For 17 point defects in crystals that contain oxygen, the table shows the outward shift of the neighbours, maximum shift of a host atom and defect formation energy. These were obtained from SevenNet-l3i5 calculations in SevenNet.

| crystal | crystal structure | defect | mean outward shift of neighbours (Å) | max. shift of a host atom (Å) | defect formation energy (eV) |
|---|---|---|---|---|---|
| MgScGaO4 | Imma | O vacancy (next to 2 Ga, 1 Mg and 1 Sc), cell of 27 atoms | 0.0 | 1.055 | 5.71 |
| Si3SnO8 | C2 | O vacancy (site 2 of 4), cell of 23 atoms | -0.4 | 0.735 | 5.04 |
| GeSn3O8 | Pmm2 | O vacancy (site 8 of 8), cell of 23 atoms | -0.2 | 0.705 | 3.88 |
| Hf3NbO8 | Pmm2 | Hf vacancy (site 1 of 2), cell of 23 atoms | 0.2 | 0.565 | 9.68 |
| Ga2SiO5 | Pnma | O vacancy (site 2 of 4), cell of 31 atoms | -0.3 | 0.472 | 4.65 |
| Na2TaNbO6 | R-3 | Na-on-Nb antisite, cell of 40 atoms | 0.2 | 0.375 | 12.12 |
| BaSnP2O8 | C2/m | O vacancy (site 2 of 3), cell of 35 atoms | -0.3 | 0.347 | 4.18 |
| Mg2ZnCdO4 | P3m1 | Zn vacancy, cell of 31 atoms | 0.2 | 0.276 | 5.36 |
| BiAsO4 | P2_1/c | O vacancy (site 3 of 4), cell of 23 atoms | -0.2 | 0.233 | 1.41 |
| Mg3Zn2O5 | C2/m | O vacancy (next to 2 Mg and 4 Zn), cell of 29 atoms | -0.1 | 0.194 | 4.75 |
| K2TaNbO6 | Cm | K vacancy (site 1 of 2), cell of 29 atoms | 0.0 | 0.164 | 3.97 |
| BeSO4 | I-4 | Be vacancy, cell of 29 atoms | 0.1 | 0.159 | 9.23 |
| NaLiAl2O4 | C2/m | O vacancy (6-fold site), cell of 31 atoms | 0.0 | 0.131 | 7.35 |
| Na2AlGaO4 | Pc | Al-on-Ga antisite, cell of 32 atoms | -0.1 | 0.096 | -2.88 |
| LaYO3 | R32 | O vacancy (site 1 of 2), cell of 39 atoms | 0.0 | 0.094 | 6.61 |
| ZrHf3O8 | P2/m | O vacancy (site 2 of 4), cell of 23 atoms | 0.0 | 0.058 | 6.96 |
| SrTiO3 | cubic perovskite | Ti-on-Sr antisite, cell of 40 atoms | -0.1 | 0.055 | 4.65 |

Most crystals with a larger outward shift of the neighbours also have a higher defect formation energy. The rule is not strict. Compare the Al-on-Ga antisite in Na2AlGaO4 with the O vacancy in Si3SnO8. The outward shift of the neighbours is larger for the Al-on-Ga antisite in Na2AlGaO4 (-0.1 Å) than for the O vacancy in Si3SnO8 (-0.4 Å). Still, the defect formation energy of the Al-on-Ga antisite in Na2AlGaO4 is lower, at -2.88 eV against 5.04 eV. Each defect is neutral. Its energy is given for atoms exchanged with the pure elements.